Band gaps across crystals of four elements

I ran PBE0@PBE calculations in GPAW 26.7.0 on 21 crystals of four elements, and the table below collects their band gaps. All calculations start from structures relaxed with r2SCAN. The column for mean atomic mass is derived from each formula, not computed.

| crystal | structure | band gap (eV) | mean atomic mass (u) |
|---|---|---|---|
| KLi2InF6 | Fm-3m | 7.13 | 28 |
| Ba2YTaO6 | Fm-3m | 5.92 | 64 |
| Cs2NaBiCl6 | Fm-3m | 5.39 | 71 |
| ZnCd2WN4 | Pc | 3.22 | 66 |
| Hf2SiGeO8 | C2/m | 4.21 | 49 |
| SrHfAl2O6 | R32 | 6.33 | 42 |
| SrCa3Zn2As4 | Amm2 | 1.71 | 64 |
| Zn3Pb3Te5Se | P3m1 | 1.21 | 128 |
| ZrSnPb2O6 | P4/mmm | 4.26 | 72 |
| Mg2GeSn2O8 | C2/m | 4.28 | 37 |
| Si2GeSnO8 | P3 | 6.12 | 31 |
| ZrAl2PbO6 | R32 | 4.28 | 45 |
| Zn2CdTe2Se | Cm | 2.19 | 96 |
| MgZnHgTe3 | Imm2 | 2.12 | 112 |
| Tl2CdSe2O6 | R-3m | 4.80 | 70 |
| LaYMgO4 | Aem2 | 6.51 | 45 |
| Pb6Te3Se2S | Cm | 1.50 | 151 |
| Zn2GeSn2O8 | C2/m | 3.71 | 44 |
| BaSrCd4As4 | P-3m1 | 1.40 | 97 |
| Si2GeSnO8 | Pm | 5.04 | 31 |
| BeCd2SeS2 | Imm2 | 3.22 | 63 |

Crystals with a larger band gap mostly have a lower mean atomic mass, though not in every case. I note an exception in Cs2NaBiCl6 and Zn2GeSn2O8. The band gap is 5.39 eV for Cs2NaBiCl6 and 3.71 eV for Zn2GeSn2O8, and the mean atomic mass is 71 u and 44 u, so the mean atomic mass of Cs2NaBiCl6 is higher. The 4 crystals that contain tellurium have a mean band gap of 1.75 eV. The others average 4.56 eV.